### Density and lattice parameter a of crystals of space group Pmm2 that contain selenium

The density and lattice parameter a shown for these 11 crystals of space group Pmm2 that contain selenium come from SevenNet-l3i5 calculations run in SevenNet.

| crystal | density (g/cm³) | a (Å) |
|---|---|---|
| TiPbSeO2 | 6.54 | 3.69 |
| W3SeO12 | 6.13 | 5.32 |
| Cd4Te3Se | 5.45 | 4.61 |
| Sn8Te3Se3S2 | 5.77 | 4.33 |
| Ge3PbTe2SeS | 5.97 | 4.14 |
| Pb8Te3Se3S2 | 7.63 | 4.45 |
| Zr2HfNbSe8 | 6.31 | 4.62 |
| MgZnTeSe | 4.31 | 4.29 |
| ZnCdTeSe | 5.39 | 4.32 |
| CsScTeSe | 3.54 | 4.46 |
| MgHgTeSe | 5.55 | 4.52 |

At 7.63 g/cm³, the density of Pb8Te3Se3S2 is the highest in the table. That of CsScTeSe, at 3.54 g/cm³, is the lowest. The lattice parameter a and the density vary here without a clear connection.

The 3 crystals that contain lead have a mean density of 6.71 g/cm³. The others average 5.31 g/cm³. The lattice parameter a hardly separates CsScTeSe from MgHgTeSe (4.46 Å against 4.52 Å), while the density does (3.54 g/cm³ against 5.55 g/cm³).